Below are the calculated density of states near the Fermi level and formation energy of 14 crystals that contain tungsten. The calculations used PBEsol as implemented in CP2K 2026.2.

```
crystal           DOS within 0.2 eV of the Fermi level (states/eV per atom)  formation energy (eV/atom)
WMoGe (I-4m2)                                                          0.73                      0.7556
PtW2Si5 (P4/mmm)                                                       0.71                      0.1471
WMo7 (P2/m)                                                            0.61                     −0.0001
WN (rock salt)                                                         0.59                     −0.0097
W2Mo3 (Fmmm)                                                           0.55                     −0.0032
W3Mo5 (C2/m)                                                           0.53                     −0.0045
Al5PtW2 (P4/mmm)                                                       0.52                     −0.1233
NbW2Mo2 (Fmmm)                                                         0.49                     −0.0289
RuWO4 (Cmmm)                                                           0.45                     −1.6290
HfWO4 (I-4m2)                                                          0.41                     −2.6365
HfAl2W3C2 (P3m1)                                                       0.40                     −0.2532
WSeO6 (Pmm2)                                                           0.38                     −1.1665
Ti2WGe6 (C222)                                                         0.31                     −0.2952
WMo3C4 (Imm2)                                                          0.19                     −0.2374
```

Of all the entries, WMoGe reaches the highest formation energy and HfWO4 the lowest, with 0.7556 eV/atom and −2.6365 eV/atom respectively. There is a general tendency for a higher formation energy to go with a higher density of states near the Fermi level.

A departure from this pattern is seen for WMo3C4 and RuWO4. Their formation energies are −0.2374 eV/atom and −1.6290 eV/atom, so WMo3C4 has the higher formation energy, but the densities of states near the Fermi level are 0.19 states/eV per atom and 0.45 states/eV per atom, so the density of states near the Fermi level of WMo3C4 is lower. The 3 crystals that contain oxygen have a mean formation energy of −1.8107 eV/atom, compared with −0.0048 eV/atom for the others.